### Computed Debye temperature, Poisson's ratio and shear modulus of crystals that contain iron

Listed below are 10 crystals that contain iron. For each, the Debye temperature, Poisson's ratio and shear modulus were calculated with MACE-MPA-0, using MACE.

```
crystal,elastic Debye temperature (K),Poisson's ratio,shear modulus (GPa)
Sc3Zr2HfFeTe2 (Pm),276.97,0.2892,37.24
Mn2Fe2CoNiPt2 (Pm),339.84,0.2914,67.39
MnFe5Co2NiPt (Pm),349.24,0.3507,55.44
Nb2MnFe (P4/mmm),394.18,0.3485,70.19
InFe5 (Cmmm),401.33,0.3069,66.91
Fe6Ni2AsP3 (Pm),408.82,0.3192,57.58
MnFe2Ni (P2/m),440.10,0.2614,73.41
Mn2Fe3Ni5 (P2/m),465.50,0.2708,82.70
FeRu7 (Fm-3m),539.31,0.2416,176.44
FeCo3B4 (Cm),699.85,0.2777,128.39
```

As a rule, a higher shear modulus comes with a lower Poisson's ratio. The trend is clear but not strict. Nb2MnFe and Sc3Zr2HfFeTe2 go against this tendency. Nb2MnFe has the higher shear modulus of the two (70.19 GPa against 37.24 GPa). Yet its Poisson's ratio is higher (0.3485 against 0.2892). FeCo3B4 and MnFe2Ni form one more exception. With 128.39 GPa, FeCo3B4 has a higher shear modulus than MnFe2Ni with 73.41 GPa. Even so, FeCo3B4 has a higher Poisson's ratio, at 0.2777 against 0.2614.